Listed here are 8 crystals that contain niobium and their density of states near the Fermi level and elastic constant C33, each value calculated by the unnamed code with r2SCAN+D3(BJ). These calculations do not show whether all of these crystals can be made. Some exist only on paper.

| crystal | structure | DOS within 0.2 eV of the Fermi level (states/eV per atom) | C33 (GPa) |
|---|---|---|---|
| NbS2 | P6_3/mmc | 0.892 | 52.00 |
| TiNbCN | P4/mmm | 0.371 | 687.85 |
| NbSe2 | P6_3/mmc | 0.927 | 48.86 |
| TiNbAsC | P4/mmm | 0.528 | 421.11 |
| NbTe2 | P6_3/mmc | 0.984 | 51.55 |
| TaNbC2 | P4/mmm | 0.322 | 791.97 |
| NbMoS4 | P-6m2 | 0.448 | 57.99 |
| TiNbPC | P4/mmm | 0.476 | 475.07 |

Elastic constant C33 is highest for TaNbC2 (791.97 GPa) and lowest for NbSe2 (48.86 GPa). Density of states near the Fermi level tends to be lower where elastic constant C33 is higher. Compare TiNbAsC and NbMoS4. TiNbAsC has a higher elastic constant C33 (421.11 GPa vs 57.99 GPa), but its density of states near the Fermi level is higher: 0.528 states/eV per atom vs 0.448 states/eV per atom. Elastic constant C33 is not monotonic down the group (NbS2 52.00 GPa, NbSe2 48.86 GPa, NbTe2 51.55 GPa). The 4 crystals that contain carbon have a mean elastic constant C33 of 594.00 GPa, the rest 52.60 GPa.